Density of states near the Fermi level and formation energy of crystals that contain tungsten

This report covers 9 crystals that contain tungsten. Their density of states near the Fermi level and formation energy were obtained from r2SCAN calculations carried out with GPAW 26.7.0. Unlike the other columns, the mean atomic mass needs no calculation. It follows from the formula.

\begin{tabular}{lrrrr}
\hline
crystal & structure & DOS within 0.2 eV of the Fermi level (states/eV per atom) & mean atomic mass (u) & formation energy (eV/atom) \\
\hline
WP & zinc blende & 1.3 & 107.41 & 0.535 \\
W3Mo5 & C2 & 0.5 & 128.91 & 0.001 \\
WMo3 & C2/m & 0.5 & 117.92 & -0.002 \\
Ti2TaW3 & P3m1 & 1.0 & 138.03 & -0.049 \\
Ti2WSiC4 & P3m1 & 0.3 & 44.46 & -0.076 \\
IrW & Pmma & 0.6 & 188.03 & -0.290 \\
Ti3WSi4 & Pmm2 & 0.4 & 54.97 & -0.359 \\
TaW2MoN4 & P-3m1 & 0.4 & 87.58 & -0.504 \\
KWN2F & P4/mmm & 0.3 & 53.99 & -0.957 \\
\hline
\end{tabular}

If you compare two crystals from the table, the one with the higher density of states near the Fermi level usually also has the higher mean atomic mass. An example that breaks the trend is WP, which has a higher density of states near the Fermi level than W3Mo5 (1.3 states/eV per atom and 0.5 states/eV per atom) but a mean atomic mass that is lower (107.41 u and 128.91 u).